## Molybdenum vacancies: defect formation energy, outward shift of the neighbours and density of states near the Fermi level

The table lists the defect formation energy, outward shift of the neighbours and density of states near the Fermi level of 6 molybdenum vacancies. All values were calculated with r2SCAN in the unnamed code.

| crystal | crystal structure | defect | defect formation energy (eV) | mean outward shift of neighbours (Å) | DOS within 0.4 eV of the Fermi level (states/eV per atom) |
|---|---|---|---|---|---|
| WMo7N8 | Pmm2 | Mo vacancy (site 1 of 5), cell of 31 atoms | 1.1 | 0.0 | 0.331 |
| TaW2Mo2N5 | P-6m2 | Mo vacancy, cell of 39 atoms | -0.8 | 0.0 | 0.417 |
| W7Mo | C2/m | Mo vacancy, cell of 31 atoms | 3.5 | 0.0 | 0.457 |
| Mo3B2 | P4/mbm | Mo vacancy (6-fold site), cell of 29 atoms | 2.0 | 0.0 | 0.466 |
| RuMo2N3 | Cmc2_1 | Mo vacancy (site 2 of 2), cell of 35 atoms | 1.0 | 0.0 | 0.479 |
| V5Mo | P-3m1 | Mo vacancy, cell of 35 atoms | 3.1 | -0.1 | 1.385 |

Of all crystals listed, the Mo vacancy in V5Mo has the highest density of states near the Fermi level (1.385 states/eV per atom). The Mo vacancy in WMo7N8 has the lowest density of states near the Fermi level (0.331 states/eV per atom). In this table, the outward shift of the neighbours mostly falls as the density of states near the Fermi level rises. A few crystals may depart from this. 3 crystals in the table contain tungsten. Their mean density of states near the Fermi level is 0.402 states/eV per atom. The remaining crystals average 0.777 states/eV per atom. Only neutral defects are included. Their energies assume that atoms are exchanged with the pure elements.